Density of states near the Fermi level and maximum shift of a host atom for hydrogen interstitials

The table holds calculated density of states near the Fermi level and maximum shift of a host atom. It covers 15 hydrogen interstitials. The method is r2SCAN, and the program is the unnamed code.

```
crystal    crystal structure                                                                     defect  DOS within 0.4 eV of the Fermi level (states/eV per atom)  max. shift of a host atom (Å)
Ta8W                  I4/mmm                                           H interstitial, cell of 28 atoms                                                       1.08                          0.064
LaAu                    Cmcm  H interstitial, −0.5% biaxial strain in the (001) plane, cell of 25 atoms                                                       0.71                          0.237
WMo                     Cmmm                                           H interstitial, cell of 33 atoms                                                       0.52                          0.066
W2B                   I4/mcm                                           H interstitial, cell of 25 atoms                                                       0.48                          0.047
TiB                     Pnma                                           H interstitial, cell of 33 atoms                                                       0.45                          0.044
TiW2B6                  R-3m                                           H interstitial, cell of 37 atoms                                                       0.35                          0.074
NbO                    Pm-3m                                           H interstitial, cell of 25 atoms                                                       0.34                          0.005
TlPd3                 I4/mmm                                           H interstitial, cell of 33 atoms                                                       0.33                          0.019
ZrN                rock salt                                           H interstitial, cell of 55 atoms                                                       0.31                          0.140
Cu                       fcc                                           H interstitial, cell of 28 atoms                                                       0.27                          0.040
CuAu                 WC type                                           H interstitial, cell of 37 atoms                                                       0.27                          0.141
RuB2                    Pmmn                                           H interstitial, cell of 25 atoms                                                       0.27                          0.031
K2RhF6                 P-3m1                                           H interstitial, cell of 28 atoms                                                       0.24                          0.365
ThB6                   Pm-3m                                           H interstitial, cell of 29 atoms                                                       0.21                          0.044
Si3GeSnC3                R3m                                           H interstitial, cell of 33 atoms                                                       0.08                          0.268
```

Knowing the density of states near the Fermi level of a crystal here says little about its maximum shift of a host atom.